All of the numbers in the following table come from calculations with HSE06, run in VASP. They give the gap between filled and empty levels, change in volume per atom and distance to the site's neighbours of 8 point defects in crystals that contain sulfur.

| crystal | crystal structure | defect | gap between filled and empty levels (eV) | change in volume (%) | mean distance to neighbours (Å) |
|---|---|---|---|---|---|
| ZnS | P6_3mc | B-doped, cell of 32 atoms | 0.00 | -2.559 | 1.9914 |
| SiS2 | I-42d | Ge-doped, cell of 48 atoms | 4.17 | 0.551 | 2.2211 |
| SnS | Pnma | Zr-doped, cell of 32 atoms | 0.00 | -1.142 | 2.4969 |
| SnS2 | Fd-3m | 12.5% Au | 0.00 | -0.874 | 2.4985 |
| AlAgS2 | I-42d | O-doped, cell of 32 atoms | 2.99 | -1.177 | 2.5028 |
| RhSbS | P2_13 | 25% Cl | 0.00 | 2.730 | 2.5783 |
| HgS | zinc blende | 6.25% Cl | 0.00 | 2.663 | 2.9107 |
| CdS | zinc blende | 3.7% I | 0.00 | 2.065 | 2.9715 |

- The distance to the site's neighbours and the change in volume per atom generally go up together here: where the distance to the site's neighbours is larger, the change in volume per atom is usually larger too.
- Not every pair follows the trend, however. O-doped AlAgS2 has a larger distance to the site's neighbours than Ge-doped SiS2, with 2.5028 Å compared with 2.2211 Å, but its change in volume per atom of -1.177 % is smaller than the 0.551 % of Ge-doped SiS2.
- We see the same kind of exception when we compare CdS with 3.7% I with RhSbS with 25% Cl. The distance to the site's neighbours of CdS with 3.7% I is larger, 2.9715 Å rather than 2.5783 Å, but its change in volume per atom is smaller, with 2.065 % for CdS with 3.7% I and 2.730 % for RhSbS with 25% Cl.
- If we sort the table by distance to the site's neighbours, CdS with 3.7% I comes out on top with 2.9715 Å, and B-doped ZnS sits at the bottom with 1.9914 Å.